## Crystals of space group C2/m that contain copper: net spin moment per atom and volume per atom

I calculated the net spin moment per atom and volume per atom of 16 crystals of space group C2/m that contain copper with PBE+U. The program used was VASP. The results are collected in the table.

| crystal | net moment per atom (μB) | volume per atom (Å³) |
|---|---|---|
| Cr3NiCu4O8 | 0.12 | 10.34 |
| CrCoCu2O4 | 0.62 | 10.36 |
| LaV4Cu3O12 | 0.05 | 10.48 |
| V4Cu2O11 | 0.00 | 11.55 |
| Mn2NiCu3O6 | 0.75 | 11.59 |
| Mn2CoCu3O6 | 0.83 | 11.85 |
| Mn2CrCu3O6 | 0.92 | 11.90 |
| V2CrCuO8 | 0.08 | 12.38 |
| Gd2NiCu4B4 | 1.30 | 12.92 |
| Mn2Cu3SbO6 | 0.00 | 13.37 |
| Mn3GaCu3O8 | 0.19 | 13.62 |
| CrCuPbO4 | 0.00 | 14.06 |
| KMnCu2F7 | 0.56 | 14.77 |
| EuHfCu7 | 0.80 | 15.25 |
| Cs2V3CuF12 | 0.11 | 17.03 |
| RbFeCuO2 | 0.00 | 19.22 |

There is no obvious pattern linking the net spin moment per atom to the volume per atom in these data. Among these crystals, the volume per atom is largest for RbFeCuO2, with 19.22 Å³. It is smallest for Cr3NiCu4O8, with 10.34 Å³.